### Computed bulk modulus, Poisson's ratio and shear modulus of crystals that contain tungsten

Below are bulk modulus, Poisson's ratio and shear modulus of 10 crystals that contain tungsten, calculated with CHGNet 0.3.0 using the chgnet package. Unlike the other columns, the mean atomic mass needs no calculation beyond the formula.

| crystal | bulk modulus (GPa) | Poisson's ratio | shear modulus (GPa) | mean atomic mass (u) |
|---|---|---|---|---|
| TiW2 (Fmmm) | 264.43 | 0.4213 | 44 | 138.52 |
| TaW2O8 (Cmmm) | 236.73 | 0.3168 | 99 | 61.51 |
| HfWSi2O8 (Pm) | 216.61 | 0.3391 | 78 | 45.54 |
| Hf3WO8 (P1) | 175.19 | 0.3634 | 53 | 70.61 |
| TaWO5 (Amm2) | 166.48 | 0.3665 | 49 | 63.54 |
| Zr3WO8 (P1) | 164.87 | 0.3735 | 46 | 48.79 |
| GaCuW2O8 (P2) | 132.61 | 0.3569 | 42 | 52.41 |
| VWO5 (Pmn2_1) | 115.29 | 0.3684 | 33 | 44.97 |
| MgZnW2O8 (P2) | 111.24 | 0.3481 | 38 | 48.78 |
| NaTiAgWO6 (R3) | 99.82 | 0.3408 | 36 | 45.86 |

Crystals with a higher bulk modulus mostly have a higher shear modulus as well. Compare TiW2 with Hf3WO8. TiW2 has the higher bulk modulus, 264.43 GPa against 175.19 GPa, and still its shear modulus of 44 GPa is lower than the 53 GPa of Hf3WO8.